**Work function and density of states near the Fermi level of films that contain tin**

Here 6 films that contain tin appear with their work function and density of states near the Fermi level, each computed with PBE+D3 using GPAW. All structures were relaxed with PBEsol before these calculations.

| crystal | crystal structure | film | work function (eV) | DOS within 0.2 eV of the Fermi level (states/eV per atom) |
|---|---|---|---|---|
| Li2AuSn(110) | F-43m | 4.6 Å | 3.7 | 0.38 |
| CuSn4(110) | Ccce | 11.1 Å | 4.0 | 0.45 |
| SnP3(10-11) | R-3m | 10.9 Å | 4.3 | 0.22 |
| Ag3Sn(100) | Pmmn | 11.9 Å | 4.4 | 0.28 |
| Cd2SnTeSe2(11-20) | P-3m1 | 6.3 Å | 4.5 | 0.39 |
| SnGeSiC(11-20) | P3m1 | 5.6 Å | 4.8 | 0.34 |

Across these crystals, the density of states near the Fermi level does not follow the work function in any clear way. SnGeSiC(11-20) has the largest work function in the table, 4.8 eV, and Li2AuSn(110) the smallest, 3.7 eV.